## Maximum instantaneous d-shell moment and Sommerfeld coefficient computed for crystals that contain molybdenum

Below are calculated values of the maximum instantaneous d-shell moment and Sommerfeld coefficient for 16 crystals that contain molybdenum, obtained with PBEsol+DMFT in w2dynamics 1.1.5 on the bands of Quantum ESPRESSO 7.5. Each structure was first relaxed with r2SCAN, and these calculations started from the result. The DMFT results are for the paramagnetic state at 600 K.

| crystal | max. instantaneous moment of a d shell (μB) | Sommerfeld coefficient γ (mJ/(K²·mol of atoms)) |
|---|---|---|
| CoMo (CsCl type) | 1.830 | 13.951 |
| AlCuMo (Imma) | 1.787 | 1.037 |
| Mo2C (Pnnm) | 1.745 | 1.570 |
| Ba2TiMoO6 (Fm-3m) | 2.002 | 3.102 |
| ZrMoN2 (P-6m2) | 1.663 | 1.087 |
| TaMo (Cmmm) | 1.742 | 1.699 |
| Al5Mo (P6_322) | 1.726 | 0.434 |
| TiTaIrMo (F-43m) | 1.667 | 0.629 |
| Al2Ru3Mo3 (R32) | 1.759 | 2.233 |
| Mo3Ge (P6_3/mmc) | 1.730 | 1.495 |
| ReMoB2 (I-4m2) | 1.714 | 1.024 |
| Zr3Mo2 (R-3m) | 1.756 | 2.629 |
| MoB2 (P6/mmm) | 1.746 | 1.364 |
| Mo2O3 (R-3c) | 1.626 | 0.249 |
| WMo (Cmmm) | 1.730 | 1.253 |
| Nb3Al2Mo3 (R32) | 1.769 | 2.650 |

The maximum instantaneous d-shell moment tends to follow the Sommerfeld coefficient, being larger for most crystals whose Sommerfeld coefficient is larger. A counterexample is TaMo, whose Sommerfeld coefficient (1.699 mJ/(K²·mol of atoms)) is larger than that of AlCuMo (1.037 mJ/(K²·mol of atoms)) but whose maximum instantaneous d-shell moment (1.742 μB) is smaller than the value for AlCuMo (1.787 μB).